A survey of crystals of space group Pm-3m that contain oxygen by calculated longitudinal speed of sound, Poisson's ratio and elastic constant C44

Listed below are 6 crystals of space group Pm-3m that contain oxygen, each with its longitudinal speed of sound, Poisson's ratio and elastic constant C44 as calculated with PBEsol in VASP.

| crystal | longitudinal speed of sound (km/s) | Poisson's ratio | C44 (GPa) |
|---|---|---|---|
| Na3AuO | 3.6 | 0.240 | 19 |
| La3InO | 4.2 | 0.268 | 37 |
| Y3MgO | 5.5 | 0.221 | 55 |
| Ca3SnO | 5.7 | 0.175 | 54 |
| Rb3AuO | 2.6 | 0.261 | 7 |
| Ba3SnO | 3.7 | 0.228 | 28 |

As a rule, the elastic constant C44 tends to be higher where the longitudinal speed of sound is higher. For Ca3SnO, the longitudinal speed of sound of 5.7 km/s exceeds the 5.5 km/s of Y3MgO, yet its elastic constant C44 is lower, 54 GPa against 55 GPa, contrary to the trend. With 5.7 km/s, Ca3SnO has the highest longitudinal speed of sound in the table, and Rb3AuO has the lowest, at 2.6 km/s.